The table below lists the degree of spin polarisation near the Fermi level and density of states near the Fermi level of 14 crystals of space group R3m. I calculated all values with PBE in the unnamed plane-wave code.

\begin{tabular}{lrr}
\hline
crystal & degree of spin polarisation (\%) & DOS within 0.2 eV of the Fermi level (states/eV per atom) \\
\hline
AlInCuO4 & 84 & 0.4 \\
Co3Ni2Pt3 & 66 & 1.2 \\
MnCrCd2Pt2 & 22 & 0.6 \\
MnGaInO4 & 74 & 0.1 \\
Co2Ni3Cu2 & 66 & 1.0 \\
RuBiO3 & 48 & 0.5 \\
VCrCd2Pt2 & 50 & 1.1 \\
Ni2Pd2Pt3 & 46 & 1.6 \\
Fe2Co2Ni & 57 & 0.9 \\
Co4Ni2Rh & 63 & 1.3 \\
Nb4CrCN4 & 11 & 0.4 \\
Co3Ni2Pd2 & 72 & 1.3 \\
Fe3GeSn & 17 & 0.5 \\
Ti4CrFe2Ir & 32 & 0.6 \\
\hline
\end{tabular}

The density of states near the Fermi level ranges from 0.1 states/eV per atom for MnGaInO4 up to 1.6 states/eV per atom for Ni2Pd2Pt3. The density of states near the Fermi level and the degree of spin polarisation near the Fermi level do not appear to be related in any clear way here. The 6 crystals that contain nickel have a mean density of states near the Fermi level of 1.2 states/eV per atom. For the others the mean is 0.5 states/eV per atom.